### Crystals that contain oxygen, minimum direct gap and elastic constant C44 from calculation

Calculations with WC in GPAW give the minimum direct gap and elastic constant C44 of the 6 crystals that contain oxygen shown in the table.

<table>
<tr><th>crystal</th><th>structure</th><th>minimum direct gap (eV)</th><th>C44 (GPa)</th></tr>
<tr><td>BaO</td><td>rock salt</td><td>1.86</td><td>36</td></tr>
<tr><td>WO3</td><td>ReO3 type</td><td>1.60</td><td>70</td></tr>
<tr><td>MgTiO3</td><td>cubic perovskite</td><td>2.30</td><td>73</td></tr>
<tr><td>ZnO</td><td>rock salt</td><td>2.29</td><td>85</td></tr>
<tr><td>KTaO3</td><td>cubic perovskite</td><td>2.73</td><td>99</td></tr>
<tr><td>Mg3ZnO4</td><td>Pm-3m</td><td>3.35</td><td>127</td></tr>
</table>

WO3 has the smallest minimum direct gap (1.60 eV), and Mg3ZnO4 the largest (3.35 eV). A larger minimum direct gap tends to go with a higher elastic constant C44. BaO departs from this: its minimum direct gap is larger than that of WO3 (1.86 eV against 1.60 eV), yet its elastic constant C44 is lower (36 GPa against 70 GPa).